The table below lists the density of states near the Fermi level and Fermi velocity of 17 crystals of two elements, all calculated with WC in Quantum ESPRESSO. The geometries used here come from an earlier relaxation with PBEsol.

| crystal | DOS within 0.2 eV of the Fermi level (states/eV per atom) | mean Fermi velocity (×10⁵ m/s) |
|---|---|---|
| SiSn (rock salt) | 0.522 | 13.1 |
| CuAu2 (P-3m1) | 0.285 | 11.4 |
| SiGe (NiAs type) | 0.367 | 11.0 |
| NbC (rock salt) | 0.361 | 8.2 |
| TaW (P4/nmm) | 0.596 | 7.3 |
| NiSi2 (fluorite) | 0.297 | 6.6 |
| IrRu (R-3m) | 0.913 | 6.5 |
| NbW (Cmme) | 0.617 | 6.5 |
| LaHg2 (P6/mmm) | 0.683 | 5.6 |
| TaNb (P4/nmm) | 1.338 | 5.2 |
| CrSb (NiAs type) | 0.565 | 4.6 |
| Ca2N (R-3m) | 0.300 | 4.6 |
| CuIr (Cmmm) | 1.054 | 3.9 |
| LiC (zinc blende) | 1.140 | 3.6 |
| CoCu (Cmmm) | 0.965 | 3.4 |
| CoAg2 (I4/mmm) | 1.031 | 3.0 |
| CuIr (Pmmn) | 1.041 | 2.8 |

- The density of states near the Fermi level ranges from 0.285 states/eV per atom for CuAu2 up to 1.338 states/eV per atom for TaNb.
- A higher Fermi velocity tends to go with a lower density of states near the Fermi level, although not in every case.
- One exception is TaW against Ca2N: TaW has the higher Fermi velocity (7.3 ×10⁵ m/s against 4.6 ×10⁵ m/s), yet its density of states near the Fermi level is higher, at 0.596 states/eV per atom compared with 0.300 states/eV per atom.
- The mean density of states near the Fermi level is 0.395 states/eV per atom for the 3 crystals that contain silicon and 0.778 states/eV per atom for all the others.